**Crystals of space group Pa-3: band gaps**

We calculated the band gaps of 9 crystals of space group Pa-3 with SCAN, using VASP. The results are summarized in the table. The structures used here come from an earlier relaxation with PBEsol. The mean atomic mass comes from the formula of each crystal rather than from the calculations.

```
crystal,band gap (eV),mean atomic mass (u)
HgSe2,0.000,119.51
IrSe2,0.000,116.72
RuSe2,0.469,86.34
PtP2,1.617,85.68
OsS2,0.177,84.78
RhS2,0.000,55.68
RuS2,0.823,55.06
FeS2,0.826,39.99
MnS2,0.000,39.69
```

The mean atomic mass does not follow the band gap in any clear way across this set.